## Computed maximum zone-centre phonon frequency without LO shift and Young's modulus of crystals of space group P4/mmm that contain germanium

The following data cover 6 crystals of space group P4/mmm that contain germanium. For each, the table gives the maximum zone-centre phonon frequency without LO shift and Young's modulus, calculated with PET-OMat-S in UPET.

```
crystal      max. phonon at Γ, no LO shift (cm⁻¹)  Young's modulus (GPa)
Zn2Ge2Te3Se                                 163.9                   68.9
Fe6RuGe                                     285.0                  178.3
AlGeAsSe                                    148.1                  106.1
Mn6GePb                                     279.3                  150.9
Cs2GePbCl6                                  229.8                   28.0
Co6SiGe                                     310.6                  157.7
```

As a rule, crystals with a higher maximum zone-centre phonon frequency without LO shift also have a higher Young's modulus, though the tendency is not strict. One exception is Cs2GePbCl6. Its maximum zone-centre phonon frequency without LO shift is higher than that of AlGeAsSe (229.8 cm⁻¹ against 148.1 cm⁻¹), yet its Young's modulus is lower (28.0 GPa against 106.1 GPa).

Not all crystals in this list are known to be makeable, and calculations like these cannot settle that. Some exist only on paper.